Elastic constant C11 and bulk modulus of crystals that contain oxygen

We calculated the elastic constant C11 and bulk modulus of 19 crystals that contain oxygen with SevenNet-l3i5, using SevenNet 0.13.0. The results are collected in the table.

\begin{tabular}{lrr}
\hline
crystal & C11 (GPa) & bulk modulus (GPa) \\
\hline
Ba2AlSbO6 (P4/mmm) & 260.4 & 137 \\
HfO2 (rutile) & 262.9 & 214 \\
Zr4HfO10 (R-3m) & 356.8 & 236 \\
LaZnSbO (P4/nmm) & 100.7 & 58 \\
Ba3Zr2Nb2O12 (R-3m) & 274.2 & 159 \\
PbBiO3 (cubic perovskite) & 218.4 & 110 \\
Sc3AlO6 (R3) & 318.6 & 178 \\
MgCu2SiO4 (P-3m1) & 208.6 & 165 \\
ScTiBi2O6 (R3) & 123.9 & 54 \\
Zn2Al2O5 (P6\_3/mmc) & 248.4 & 174 \\
LuAlGa2O6 (R3) & 315.6 & 177 \\
Sc2AlInO6 (R3) & 306.5 & 172 \\
Ag8OF3 (P-3m1) & 95.2 & 84 \\
ZnCuO2 (I4\_1/amd) & 221.3 & 172 \\
La2YAl3O9 (P-3m1) & 368.2 & 198 \\
KBrO4 (I4\_1/a) & 29.5 & 16 \\
CdO (zinc blende) & 112.0 & 100 \\
Sc2Zn3O6 (R3m) & 223.1 & 141 \\
K3SbO3 (I-43m) & 40.2 & 23 \\
\hline
\end{tabular}

The elastic constant C11 ranged from 29.5 GPa for KBrO4 to 368.2 GPa for La2YAl3O9. There was a general trend in the table for the elastic constant C11 to be higher when the bulk modulus was higher. Comparing HfO2 with LuAlGa2O6 gave an exception. HfO2 had a higher bulk modulus, 214 GPa against 177 GPa, and still an elastic constant C11 that was lower, 262.9 GPa against 315.6 GPa. MgCu2SiO4 and Ba2AlSbO6 also went against the trend: MgCu2SiO4 had the higher bulk modulus (165 GPa against 137 GPa), yet its elastic constant C11 was lower than that of Ba2AlSbO6 (208.6 GPa against 260.4 GPa). The 6 crystals that contain aluminium had a mean elastic constant C11 of 302.9 GPa, the others one of 174.4 GPa.